### Crystals with the Heusler structure that contain platinum: formation energy, lattice parameter a, minimum optical phonon frequency and maximum zone-centre phonon frequency without LO shift

In this exercise we look at 9 crystals with the Heusler structure that contain platinum. Their formation energy, lattice parameter a, minimum optical phonon frequency and maximum zone-centre phonon frequency without LO shift were calculated with SevenNet-0, using SevenNet 0.13.0, and are listed in the table.

| crystal | formation energy (eV/atom) | a (Å) | min. optical phonon at Γ (cm⁻¹) | max. phonon at Γ, no LO shift (cm⁻¹) |
|---|---|---|---|---|
| BePt2Ge | -0.3294 | 6.085 | -181.05 | 104 |
| BeGaPt2 | -0.5952 | 5.994 | -155.90 | 138 |
| GaPt2W | -0.2329 | 6.347 | -38.73 | 135 |
| GaPt2Re | 0.0006 | 6.315 | 28.45 | 81 |
| Al2CoPt | -0.7861 | 5.930 | 65.42 | 246 |
| BePt2Si | -0.5468 | 5.920 | 72.29 | 251 |
| BeAgPt2 | -0.1123 | 6.188 | 76.71 | 221 |
| TiNi2Pt | -0.5364 | 5.942 | 95.33 | 178 |
| FePt2Ir | 0.0894 | 6.163 | 108.16 | 164 |

The lattice parameter a ranges from 5.920 Å for BePt2Si to 6.347 Å for GaPt2W. A higher formation energy mostly goes with a larger lattice parameter a in this table. Against this tendency, FePt2Ir has a higher formation energy than GaPt2W (0.0894 eV/atom against -0.2329 eV/atom) and still a smaller lattice parameter a (6.163 Å against 6.347 Å). Averaged over the 3 crystals that contain gallium, the lattice parameter a is 6.219 Å, compared with 6.038 Å for the rest. Should the phonon table contain a negative frequency, read it as an imaginary frequency. The structure is then not stable in the form that was computed.